We calculated the net spin moment per atom and volume per atom of 12 crystals that contain scandium with PBE, using VASP. The table collects the results. The column with the mean atomic mass needs no calculation. The formula fixes it. PBE tends to give slightly larger volumes than measured. The densities are then slightly too low.

<table>
<tr><th>crystal</th><th>structure</th><th>net moment per atom (μB)</th><th>volume per atom (Å³)</th><th>mean atomic mass (u)</th></tr>
<tr><td>ScCo4Si2</td><td>P4_2/mnm</td><td>0.000</td><td>12.5</td><td>48.1</td></tr>
<tr><td>ScV2Ru5B2</td><td>Cmmm</td><td>0.000</td><td>12.7</td><td>67.4</td></tr>
<tr><td>Sc2CuPbO6</td><td>P-6m2</td><td>0.041</td><td>12.9</td><td>45.7</td></tr>
<tr><td>Sc3Ga4Ni9</td><td>Pm-3m</td><td>0.000</td><td>13.2</td><td>58.9</td></tr>
<tr><td>ScCoP</td><td>Pnma</td><td>0.002</td><td>13.7</td><td>45.0</td></tr>
<tr><td>Sc2Zr2Ni4Si7</td><td>I4/mmm</td><td>0.000</td><td>14.3</td><td>46.9</td></tr>
<tr><td>Sc3Fe4Si2Ge2</td><td>Immm</td><td>0.000</td><td>15.1</td><td>50.9</td></tr>
<tr><td>ScGaFe</td><td>Amm2</td><td>0.476</td><td>15.7</td><td>56.8</td></tr>
<tr><td>ScCr2Ge2</td><td>P2/c</td><td>0.000</td><td>15.8</td><td>58.8</td></tr>
<tr><td>Sc3Co2Ge3</td><td>Cmcm</td><td>0.000</td><td>16.6</td><td>58.8</td></tr>
<tr><td>Sc3CoSi2Ge</td><td>Pnma</td><td>0.000</td><td>16.9</td><td>46.1</td></tr>
<tr><td>Ca4ScFe</td><td>Pnma</td><td>0.084</td><td>31.9</td><td>43.5</td></tr>
</table>

The volume per atom ranges from 12.5 Å³ for ScCo4Si2 up to 31.9 Å³ for Ca4ScFe. In this table the volume per atom and the mean atomic mass show no clear relation.